We calculated the mean nearest-neighbour distance and density of 9 crystals of space group Pm with r2SCAN+D3(BJ), running the calculations in VASP 6.6.1. The table gathers the results. The mean atomic mass is listed for convenience. It is taken from the formula, not from the calculations.

<table>
<tr><th>crystal</th><th>mean nearest-neighbour distance (Å)</th><th>mean atomic mass (u)</th><th>density (g/cm³)</th></tr>
<tr><td>ZrHfTeSeS2</td><td>2.62</td><td>90</td><td>5.865</td></tr>
<tr><td>W4As4I3Br</td><td>2.62</td><td>125</td><td>9.118</td></tr>
<tr><td>TaPtTe2Se2</td><td>2.58</td><td>132</td><td>8.840</td></tr>
<tr><td>Ta2W2TeSe7</td><td>2.56</td><td>117</td><td>8.899</td></tr>
<tr><td>WTeS</td><td>2.54</td><td>114</td><td>8.541</td></tr>
<tr><td>LuTaSe2S2</td><td>2.52</td><td>96</td><td>6.780</td></tr>
<tr><td>Ti2Sn2Se3S5</td><td>2.50</td><td>61</td><td>4.497</td></tr>
<tr><td>TaMo3Te3S5</td><td>2.50</td><td>84</td><td>6.701</td></tr>
<tr><td>YTaSe2S4</td><td>2.38</td><td>70</td><td>5.293</td></tr>
</table>

In this table, mean atomic mass and mean nearest-neighbour distance tend to move in the same direction, with a higher mean atomic mass in most cases pairing with a larger mean nearest-neighbour distance. The trend breaks for Ta2W2TeSe7 and ZrHfTeSeS2: Ta2W2TeSe7 has a higher mean atomic mass (117 u, against 90 u for ZrHfTeSeS2), but the mean nearest-neighbour distance of Ta2W2TeSe7 is smaller, at 2.56 Å against 2.62 Å.